For 9 selenium-doped crystals, the maximum gap near the Fermi level, substitution energy and change in volume per atom given below were calculated with HSE06 using the unnamed code.

| crystal | crystal structure | defect | max. gap near the Fermi level (eV) | substitution energy (eV) | change in volume (%) |
|---|---|---|---|---|---|
| Ga4SnSb2Te | I-42m | Se-doped, cell of 32 atoms | 0.6 | -0.2 | -1.26 |
| MgCd2Hg2Te5 | I-4m2 | Se-doped, cell of 30 atoms | 1.0 | 0.0 | -1.18 |
| Ga2S3 | P6_1 | Se-doped, cell of 30 atoms | 2.9 | 0.2 | 0.72 |
| CaV2O6 | C2/m | Se-doped, cell of 54 atoms | 2.9 | 3.3 | 0.45 |
| InAs | zinc blende | Se-doped, cell of 32 atoms | 0.7 | 3.5 | 0.86 |
| CaMoO4 | I4_1/a | Se-doped, cell of 24 atoms | 3.2 | 4.3 | 10.80 |
| CuPN2 | I-42d | Se-doped, cell of 40 atoms | 1.2 | 4.3 | 4.95 |
| InN | wurtzite | Se-doped, cell of 48 atoms | 0.6 | 4.8 | 0.18 |
| BeSiN2 | Pna2_1 | Se-doped, cell of 64 atoms | 3.5 | 7.2 | 2.78 |

In most cases the change in volume per atom is larger where the maximum gap near the Fermi level is larger. Although the maximum gap near the Fermi level of Se-doped CaV2O6 is larger than that of Se-doped InAs (2.9 eV against 0.7 eV), its change in volume per atom is smaller (0.45 % against 0.86 %).